Below are 17 crystals that contain chromium. For each, the table gives formation energy and maximum atomic spin moment as calculated with PBE in VASP 6.6.1.

```
crystal      structure  formation energy (eV/atom)  max. spin moment of an atom (μB)
Hf2Cr3Ru      P6_3/mmc                      -0.228                               0.0
V2Cr3P3C      P6_3/mcm                      -0.435                               0.0
Hf2Cr3Si      P6_3/mmc                      -0.339                               0.0
Cr9Ga2Bi          Pmmm                       0.211                               0.0
ZrCr6Al4Ga2       Immm                      -0.139                               0.1
Ti5Cr2Rh        I4/mcm                      -0.036                               1.1
Zr2CrFe3          Amm2                      -0.203                               1.9
CrRh6B3             Cm                      -0.270                               2.0
YCr3Fe9           Imm2                      -0.002                               2.2
CrRuO3             R3c                      -1.342                               2.3
Ti2Cr2MoN5         R3m                      -0.906                               2.4
NbCr3O8             Pm                      -2.105                               2.5
Cr2GaAuO4         C2/m                      -1.416                               2.8
TaCrO4            Cmcm                      -2.344                               2.8
Sc2CrSiN4        P-6m2                      -0.765                               2.9
Cr2F5             C2/c                      -2.471                               3.6
KGdCr2O6        P4/mmm                      -2.256                               6.8
```

The mean maximum atomic spin moment is 3.4 μB over the 5 crystals that contain oxygen. Over the others it is 1.4 μB. The maximum atomic spin moment mostly runs against the formation energy. A higher formation energy tends to mean a smaller maximum atomic spin moment. An example that breaks the trend is YCr3Fe9, whose formation energy of -0.002 eV/atom is higher than the -0.435 eV/atom of V2Cr3P3C, but whose maximum atomic spin moment of 2.2 μB is larger than the 0.0 μB of V2Cr3P3C.